Computed values for crystals of space group I-42m: band gap and volume per atom

This table gives calculated values of the band gap and volume per atom for 10 crystals of space group I-42m. The calculations were carried out with PBE in VASP. The mean atomic mass is derived from the composition given by the formula, not from any calculation.

```
crystal,band gap (eV),volume per atom (Å³),mean atomic mass (u)
Be3CdS4,3.2,17.0,33.46
Al4BSbP2,0.0,20.9,37.81
AlGa3P4,1.6,20.9,45.01
Al3BAs4,1.1,20.9,48.93
Ga3InP4,1.1,22.1,55.99
Ga4As3P,0.5,23.0,66.83
Ga3AlAs4,0.6,23.7,66.98
AlIn3As4,0.0,28.0,83.89
AlGa3Sb4,0.1,30.0,90.40
AlIn3Sb4,0.0,34.7,107.31
```

The 3 crystals that contain antimony have a mean band gap of 0.0 eV, compared with 1.2 eV for the others. A larger band gap usually goes together with a smaller volume per atom in this table. A case that does not fit is that of Ga3AlAs4 and Al4BSbP2. The band gap is 0.6 eV for Ga3AlAs4 and 0.0 eV for Al4BSbP2, and the volume per atom is 23.7 Å³ and 20.9 Å³, so the crystal with the larger band gap here has the larger volume per atom.

Measured band gaps are usually larger than those calculated with PBE.